The maximum atomic spin moment and distance to the site's neighbours of point defects in crystals that contain aluminium

The maximum atomic spin moment and distance to the site's neighbours of 15 point defects in crystals that contain aluminium are given in the table below. None of these values is measured: each was calculated with r2SCAN in the unnamed plane-wave code.

| crystal | crystal structure | defect | max. spin moment of an atom (μB) | mean distance to neighbours (Å) |
|---|---|---|---|---|
| TaAl3 | I4/mmm | Fe-doped, cell of 36 atoms | 3.1 | 2.795 |
| AlIn3Se4 | – | Sn-doped, sheet, cell of 24 atoms | 0.1 | 2.775 |
| Zn3Al2Se6 | R3 | 16.7% In | 0.2 | 2.752 |
| EuAl2GaAs | P3m1 | Fe-doped, cell of 30 atoms | 6.8 | 2.646 |
| TaAlCo2 | Heusler | Zr-doped, cell of 32 atoms | 1.1 | 2.625 |
| TiAlCu2 | Heusler | Mn-doped, cell of 32 atoms | 4.0 | 2.577 |
| Al2Pt | antifluorite | Mn-doped, cell of 24 atoms | 3.1 | 2.570 |
| AlNi3 | Cu3Au type | Fe-doped, cell of 32 atoms | 3.0 | 2.510 |
| BaLaAlS4 | P2_1/m | Sn-doped, cell of 28 atoms | 0.2 | 2.487 |
| BaAl2Se2S2 | Cccm | 25% As | 0.4 | 2.456 |
| Al4CO4 | Cmc2_1 | 6.25% Pb | 0.3 | 2.276 |
| AlGa3P4 | P-43m | Ni-doped, cell of 32 atoms | 1.3 | 2.267 |
| MnAl2O4 | spinel | Bi-doped, cell of 56 atoms | 3.9 | 2.203 |
| AlGa3O6 | R3 | 16.7% Ge | 0.2 | 2.103 |
| LaAlO3 | R-3c | 7.14% Ru | 0.6 | 2.013 |

For these crystals, the distance to the site's neighbours and the maximum atomic spin moment seem to vary independently of each other. The maximum atomic spin moment is largest for Fe-doped EuAl2GaAs, at 6.8 μB, and smallest for Sn-doped AlIn3Se4, at 0.1 μB.